Computed minimum direct gap and formation energy of crystals of two elements

Tabulated are calculated minimum direct gap and formation energy (PBEsol, GPAW 26.7.0) for 7 crystals of two elements.

```json
[
  {"crystal": "Te8S", "structure": "C2", "minimum direct gap (eV)": 0.18, "formation energy (eV/atom)": 0.006},
  {"crystal": "HfC", "structure": "P6_3mc", "minimum direct gap (eV)": 0.65, "formation energy (eV/atom)": -0.368},
  {"crystal": "Sr3As4", "structure": "Fdd2", "minimum direct gap (eV)": 0.77, "formation energy (eV/atom)": -0.959},
  {"crystal": "SiGe", "structure": "zinc blende", "minimum direct gap (eV)": 1.58, "formation energy (eV/atom)": 0.026},
  {"crystal": "TiO2", "structure": "P6_422", "minimum direct gap (eV)": 3.50, "formation energy (eV/atom)": -2.977},
  {"crystal": "MgF2", "structure": "fluorite", "minimum direct gap (eV)": 6.91, "formation energy (eV/atom)": -3.394},
  {"crystal": "CaF2", "structure": "fluorite", "minimum direct gap (eV)": 7.47, "formation energy (eV/atom)": -3.938}
]
```

Among these crystals, SiGe shows the highest formation energy and CaF2 the lowest, with 0.026 eV/atom and -3.938 eV/atom. Minimum direct gap and formation energy tend to move in opposite directions across the table. One departure: SiGe exceeds HfC in minimum direct gap (1.58 eV against 0.65 eV), while its formation energy of 0.026 eV/atom is higher than the -0.368 eV/atom of HfC.